# Debye temperature, lattice parameter a and minimum optical phonon frequency across crystals of space group C2 that contain oxygen

For 7 crystals of space group C2 that contain oxygen, Debye temperature, lattice parameter a and minimum optical phonon frequency were calculated with r2SCAN in the unnamed plane-wave code and are tabulated below.

```
crystal	elastic Debye temperature (K)	a (Å)	min. optical phonon at Γ (cm⁻¹)
ScGaSi2O7	668	6.365	150.03
Ge2CO6	483	7.675	135.66
ScInSi2O7	610	6.591	135.50
ScAlSi2O7	739	6.307	110.08
LaYTa2O8	421	7.117	107.90
LuYTa2O8	437	6.953	107.49
Sn2CO6	263	7.674	80.80
```

Minimum optical phonon frequency and Debye temperature tend to increase together across the table. Counter to this, the Debye temperature of Ge2CO6 (483 K) is lower than that of ScAlSi2O7 (739 K), although Ge2CO6 has the higher minimum optical phonon frequency (135.66 cm⁻¹ against 110.08 cm⁻¹). ScGaSi2O7 has the highest minimum optical phonon frequency (150.03 cm⁻¹), Sn2CO6 the lowest (80.80 cm⁻¹).